Listed here are 16 crystals of space group P-6m2 together with their volume per atom, formation energy and density, which were computed with MACE-MPA-0 using MACE.

| crystal | volume per atom (Å³) | formation energy (eV/atom) | density (g/cm³) |
|---|---|---|---|
| Al2CdSnO6 | 12.77 | −1.739 | 4.954 |
| TiAlW | 15.77 | −0.031 | 9.079 |
| Sc5GaN6 | 13.10 | −1.587 | 3.998 |
| Cd2TeSe | 26.42 | −0.359 | 6.778 |
| CoRu2Mo | 13.57 | 0.111 | 10.920 |
| MnFe2Pt | 12.72 | 0.050 | 11.808 |
| MgRh6P4 | 14.11 | −0.752 | 8.191 |
| HfGeO4 | 25.65 | −2.604 | 3.400 |
| Nb2AsP | 16.37 | −0.848 | 7.397 |
| Ni7Sn4 | 14.82 | −0.182 | 9.020 |
| ScAlN2 | 11.72 | −1.474 | 3.540 |
| TiAl2W3C2 | 13.39 | −0.245 | 10.504 |
| Co3Ir | 12.10 | 0.051 | 12.655 |
| BaLiAs | 27.62 | −0.953 | 4.393 |
| La2FeP2Se | 31.27 | −0.737 | 4.200 |
| Li2NbAgO4 | 13.27 | −1.672 | 4.359 |

In general, a higher formation energy goes along with a higher density in this set. ScAlN2 and Al2CdSnO6 go against this: ScAlN2 has the higher formation energy of the two (−1.474 eV/atom against −1.739 eV/atom), yet its density is lower (3.540 g/cm³ against 4.954 g/cm³). For the 3 crystals that contain oxygen, the mean formation energy comes to −2.005 eV/atom, and for the others to −0.535 eV/atom.